**Calculated change in volume per atom, distance to the site's neighbours and density of states near the Fermi level of point defects in crystals that contain tin**

Using r2SCAN+rVV10 in the unnamed plane-wave code, we obtain the change in volume per atom, distance to the site's neighbours and density of states near the Fermi level of 11 point defects in crystals that contain tin. The table below lists the results.

| crystal | crystal structure | defect | change in volume (%) | mean distance to neighbours (Å) | DOS within 0.4 eV of the Fermi level (states/eV per atom) |
|---|---|---|---|---|---|
| GeSn6C5 | P3m1 | N-doped, cell of 36 atoms | 0.3 | 2.2233 | 0.214 |
| Si2GeSnC2 | P3m1 | P-doped, cell of 36 atoms | 2.9 | 2.3453 | 0.126 |
| Sn | diamond | Cu-doped, cell of 32 atoms | -2.2 | 2.5023 | 0.264 |
| SiSnTe | P4/nmm | P-doped, cell of 24 atoms | -2.1 | 2.7125 | 0.375 |
| Ge3Sn5 | P-43m | As-doped, cell of 32 atoms | 0.9 | 2.7225 | 0.119 |
| AuSn | NiAs type | Ir-doped, cell of 32 atoms | -1.8 | 2.7355 | 0.381 |
| CuSn | NiAs type | Au-doped, cell of 32 atoms | 1.5 | 2.7366 | 0.284 |
| CuPd2Sn | P4/mmm | 12.5% Pb | 0.7 | 2.8211 | 0.394 |
| InAg6Sn | Pmm2 | Mg-doped, cell of 32 atoms | -1.2 | 2.9793 | 0.269 |
| Sn3Te4 | R-3m | As-doped, cell of 28 atoms | -0.8 | 2.9881 | 0.455 |
| TiSnSe | P3m1 | 25% In | -0.8 | 3.2389 | 0.612 |

TiSnSe with 25% In has the highest density of states near the Fermi level in the table, 0.612 states/eV per atom, and As-doped Ge3Sn5 has the lowest, 0.119 states/eV per atom. Where the density of states near the Fermi level is higher, the distance to the site's neighbours is mostly larger too.

Ir-doped AuSn and Mg-doped InAg6Sn go against this tendency: Ir-doped AuSn has the higher density of states near the Fermi level (0.381 states/eV per atom against 0.269 states/eV per atom), yet its distance to the site's neighbours is smaller (2.7355 Å against 2.9793 Å). Likewise, N-doped GeSn6C5 has a higher density of states near the Fermi level than As-doped Ge3Sn5 (0.214 states/eV per atom versus 0.119 states/eV per atom) and still has a distance to the site's neighbours that is smaller, with 2.2233 Å against 2.7225 Å. Splitting the table, we find a mean density of states near the Fermi level of 0.153 states/eV per atom for the 3 crystals that contain germanium and of 0.379 states/eV per atom for the rest.